Density and volume per atom for crystals of two elements

We calculated the density and volume per atom of 10 crystals of two elements with RPBE+D4, using the unnamed code, and the results are listed below. The mean atomic mass in the table is not a calculated result. It follows directly from the formula.

| crystal | mean atomic mass (u) | density (g/cm³) | volume per atom (Å³) |
|---|---|---|---|
| KBr (rock salt) | 60 | 2.57 | 38.49 |
| TiAl3 (I4/mmm) | 32 | 3.48 | 15.39 |
| BaO (rock salt) | 77 | 5.88 | 21.65 |
| Cu3Au (Cu3Au type) | 97 | 12.55 | 12.82 |
| TaN (rock salt) | 97 | 15.31 | 10.57 |
| ZrS (rock salt) | 62 | 5.90 | 17.34 |
| TaC (rock salt) | 96 | 14.50 | 11.05 |
| SrO (rock salt) | 52 | 4.91 | 17.53 |
| ZnS (wurtzite) | 49 | 4.19 | 19.29 |
| BAs (zinc blende) | 43 | 5.41 | 13.15 |

On the whole, a higher density goes with a smaller volume per atom in this table. Expect some exceptions. Compare BaO with TiAl3: BaO has a higher density (5.88 g/cm³ versus 3.48 g/cm³), and still its volume per atom of 21.65 Å³ is larger than the 15.39 Å³ of TiAl3.

For BaO the heavier atoms decide the comparison. With a mean atomic mass of 77 u against 32 u for TiAl3, it ends up denser than TiAl3 despite its larger volume per atom. Among these crystals, KBr has the largest volume per atom (38.49 Å³) and TaN the smallest (10.57 Å³).